Crystals of space group R3m: electronic permittivity, elastic constant C33, elastic constant C11 and elastic constant C12

The table lists the electronic permittivity, elastic constant C33, elastic constant C11 and elastic constant C12 of 15 crystals of space group R3m, calculated with PBEsol in VASP.

```
crystal     electronic relative permittivity  C33 (GPa)  C11 (GPa)  C12 (GPa)
TlNO3                                  3.264      13.37      39.62       20.9
Li3TaSe3S                              3.380      14.98      17.31        4.9
Tl3SbO3                                8.512      50.56      27.55       24.1
NaPTeSe                               19.625      62.62      90.75       24.9
CaZnTeSe                               6.235      67.14      54.22       30.5
Mg2Zn3SeS4                             5.473     114.06     102.83       52.8
HfGeO3                                 4.927     129.75     253.50      142.3
AlCdPS                                 7.226     140.49     118.24       50.4
Al2AsP                                 8.903     153.36     144.21       51.2
Zn2BeS3                                5.813     172.01     135.50       59.1
VGa3O7                                 4.183     233.24     194.23       97.6
BaSrTi2O6                              6.129     268.10     290.41       92.7
MgSiN2                                 4.828     353.79     309.64      106.3
AlGaO3                                 3.813     376.81     362.10      207.3
GaBN2                                  5.444     660.74     386.42      177.7
```

The elastic constant C12 mostly rises with the elastic constant C11: a higher elastic constant C11 tends to mean a higher elastic constant C12. One exception is TlNO3. Its elastic constant C11 is higher than that of Tl3SbO3, 39.62 GPa against 27.55 GPa, but its elastic constant C12 is lower, 20.9 GPa against 24.1 GPa.